## Crystals of the NiAs type: lattice parameter c, density of states near the Fermi level and density

Using LAK in VASP 6.6.1, we obtained the lattice parameter c, density of states near the Fermi level and density of 10 crystals of the NiAs type. The table shows them. The mean atomic mass follows directly from the composition. It is not computed.

| crystal | mean atomic mass (u) | c (Å) | DOS within 0.2 eV of the Fermi level (states/eV per atom) | density (g/cm³) |
|---|---|---|---|---|
| TaC | 96 | 5.554 | 0.3 | 13.4 |
| CoB | 35 | 3.767 | 0.2 | 7.0 |
| RhB | 57 | 4.198 | 0.1 | 9.1 |
| GeSn | 96 | 6.835 | 0.4 | 6.1 |
| CoSn | 89 | 5.286 | 0.8 | 8.4 |
| ZrTe | 109 | 7.975 | 0.4 | 7.3 |
| NiB | 35 | 3.390 | 0.5 | 6.7 |
| GaAs | 72 | 6.291 | 0.4 | 6.0 |
| ZrS | 62 | 7.150 | 0.4 | 5.6 |
| NiSb | 90 | 5.242 | 0.5 | 8.3 |

The lattice parameter c is largest for ZrTe, at 7.975 Å, and smallest for NiB, at 3.390 Å. Lattice parameter c and mean atomic mass mostly rise together. A larger lattice parameter c usually comes with a higher mean atomic mass. ZrS and TaC go against this trend. The lattice parameter c of ZrS is larger (7.150 Å against 5.554 Å). Yet its mean atomic mass is lower: 62 u against 96 u.